Computed values of shear modulus, effective electron mass and bulk modulus for crystals that contain tantalum

For each of 12 crystals that contain tantalum, we calculated the shear modulus, effective electron mass and bulk modulus with r2SCAN, using the unnamed code, and the results are collected in the table below.

| crystal | structure | shear modulus (GPa) | electron mass (mₑ) | bulk modulus (GPa) |
|---|---|---|---|---|
| Ta2O5 | Pmmn | 64 | 0.5 | 215.61 |
| Na2TaNbO6 | P4/mmm | 117 | 0.4 | 206.11 |
| TaAgO3 | R-3c | 80 | 0.5 | 194.44 |
| TaAlPb2O6 | Fm-3m | 101 | 0.3 | 191.76 |
| Mg2TaSb3O12 | Cmm2 | 105 | 0.5 | 187.56 |
| ScTaO4 | Pnc2 | 79 | 1.5 | 186.51 |
| BaTaAlPbO6 | F-43m | 103 | 0.5 | 184.75 |
| LaTaO4 | P2/c | 63 | 1.6 | 146.57 |
| LiTaO3 | R3c | 93 | 1.1 | 133.89 |
| TaNbP2O10 | P4mm | 68 | 1.6 | 127.36 |
| K4TaSbO6 | P3 | 14 | 1.3 | 44.58 |
| Ta2O5 | Pbam | 21 | 0.7 | 21.27 |

The bulk modulus runs against the effective electron mass here. In most pairs of crystals, the one with the larger effective electron mass has the lower bulk modulus. Not every pair follows this pattern. Compare LaTaO4 and Ta2O5 (Pbam): LaTaO4 has the larger effective electron mass, 1.6 mₑ to 0.7 mₑ, and still its bulk modulus, 146.57 GPa, is higher than the 21.27 GPa of Ta2O5 (Pbam). Another exception is found with Ta2O5 (Pmmn) and TaAlPb2O6. Ta2O5 (Pmmn) has the larger effective electron mass of the two (0.5 mₑ against 0.3 mₑ), yet its bulk modulus is higher than that of TaAlPb2O6 (215.61 GPa against 191.76 GPa).